The following values of the elastic constant C12, elastic constant C44, electron–phonon coupling constant and elastic constant C13 refer to 15 crystals that contain aluminium and were obtained from PBEsol calculations performed with the unnamed plane-wave code.

```
crystal,structure,C12 (GPa),C44 (GPa),electron–phonon coupling λ,C13 (GPa)
Al3Ag,I4/mmm,66,15.7,0.54,54.3
TiAl6W,P4/mmm,122,106.0,0.24,56.0
TiAl5Co,P4/mmm,51,75.0,0.22,66.0
Al5Co,I4/mcm,53,39.6,0.26,71.6
Ti3AlC2,P6_3/mmc,81,127.6,0.19,74.2
Al3CoRh,P3m1,110,67.3,0.49,91.9
AlCo2Ge2,P-3m1,92,61.2,0.18,102.3
TiAlMoC,P6_3mc,79,141.3,0.30,106.7
AlCu2Pt,P-3m1,135,61.5,0.24,111.3
Al5RhMo2,P4/mmm,156,88.5,0.70,113.5
Ti4AlSiN2,P-6m2,94,147.2,0.31,116.0
Al3Rh2Ru,P4/mmm,131,121.0,0.14,134.0
Al2W5Mo,P-4m2,128,123.0,0.39,135.7
Al3NiIrRu,P4mm,144,124.3,0.17,138.1
AlCu2Pt,I-4m2,157,79.2,0.27,169.4
```

The elastic constant C44 does not appear to follow the electron–phonon coupling constant in any systematic way for the crystals listed here.